Results for crystals of space group P-42m that contain oxygen: band gap and lattice parameter a

Here are the band gap and lattice parameter a I got for 12 crystals of space group P-42m that contain oxygen. All values were calculated in GPAW with PBE. Some of these crystals exist only on paper, and calculations like these did not tell whether all of them can be made.

| crystal | band gap (eV) | a (Å) |
|---|---|---|
| Zr2HfTiO8 | 3.3 | 5.0856 |
| Zn4TeSe2O | 0.0 | 5.5506 |
| MgZn2GeO4 | 1.1 | 4.7539 |
| MgZn2CdO4 | 0.8 | 4.7526 |
| CaMgZn2O4 | 1.9 | 4.8383 |
| Zr3HfO8 | 4.1 | 5.1047 |
| ZrTi3O8 | 2.4 | 4.8858 |
| MgZn2CuO4 | 0.0 | 4.6349 |
| Ca2ZnCdO4 | 1.5 | 5.1901 |
| Zr2HfGeO8 | 3.8 | 5.0799 |
| Zn4TeSeO2 | 0.0 | 5.3590 |
| CaZnCd2O4 | 0.9 | 5.0057 |

Plotting the lattice parameter a against the band gap for these crystals gave no clear pattern.